For 15 films with (001) faces, the table gives the band gap and ionisation energy as calculated with PBE0@PBE in GPAW. We relax the crystal structures with r2SCAN before these calculations.

| crystal | crystal structure | film | band gap (eV) | ionisation energy (eV) |
|---|---|---|---|---|
| Li4HN(001) | I4_1/a | 9.8 Å | 2.55 | 3.59 |
| BaBr2(001) | Pnma | 4.9 Å | 6.96 | 8.63 |
| YNbO4(001) | P2/c | 5.3 Å | 6.79 | 8.83 |
| SnO2(001) | P4_2/mnm | 8.0 Å | 2.89 | 8.17 |
| SiGeO4(001) | P-42_1m | 5.6 Å | 5.70 | 9.79 |
| AgReO4(001) | I4_1/a | 8.7 Å | 4.50 | 8.92 |
| AgCl(001) | rock salt | 10.9 Å | 3.36 | 7.14 |
| Ge(001) | diamond | 7.1 Å, H-capped | 3.06 | 5.67 |
| KSbS2(001) | C2/c | 5.8 Å | 2.90 | 5.69 |
| NaIO4(001) | I4_1/a | 5.9 Å | 5.40 | 9.92 |
| KHgS(001) | C2/m | 21.3 Å | 2.35 | 3.85 |
| SiO2(001) | P4_12_12 | 8.9 Å | 6.41 | 9.81 |
| C(001) | Ia-3 | 4.5 Å, H-capped | 4.41 | 4.98 |
| PbSe(001) | rock salt | 15.4 Å | 1.71 | 5.05 |
| CsClO4(001) | F-43m | 12.1 Å | 8.07 | 8.75 |

- For band gap, the values run between 1.71 eV for PbSe(001) and 8.07 eV for CsClO4(001).
- Most crystals that have a larger band gap also show a higher ionisation energy.
- The tendency does not hold for CsClO4(001) and NaIO4(001). With 8.07 eV against 5.40 eV, CsClO4(001) has the larger band gap, yet its ionisation energy (8.75 eV) is lower than that of NaIO4(001) (9.92 eV).
- The 7 crystals that contain oxygen have a mean band gap of 5.68 eV, the others one of 3.41 eV.